Using UPET and PET-OMat-S, we calculated the mean nearest-neighbour distance, elastic constant C11 and elastic constant C33 of 9 crystals that contain molybdenum, and the table that follows lists them for each crystal.

\begin{tabular}{lrrr}
\hline
crystal & mean nearest-neighbour distance (Å) & C11 (GPa) & C33 (GPa) \\
\hline
W3MoO12 (R-3) & 1.92 & 281.87 & 351.00 \\
Li2ZrMoO6 (R3) & 1.95 & 182.46 & 197.09 \\
CrMoCN (R3m) & 2.04 & 383.34 & 310.67 \\
CrWMo2N4 (P3m1) & 2.12 & 501.32 & 699.11 \\
TiMo3N4 (P-6m2) & 2.14 & 558.81 & 682.84 \\
HfWMo2N2 (P4mm) & 2.18 & 428.32 & 479.65 \\
Ga3Mo2 (P4/m) & 2.58 & 188.60 & 210.29 \\
Ti2CuMo (P4/mmm) & 2.70 & 209.35 & 206.29 \\
Al5Mo (R32) & 2.72 & 231.84 & 286.00 \\
\hline
\end{tabular}

If you compare the mean nearest-neighbour distance with the elastic constant C33, you will not find a consistent pattern in this table. The mean nearest-neighbour distance is largest for Al5Mo, at 2.72 Å, and smallest for W3MoO12, at 1.92 Å.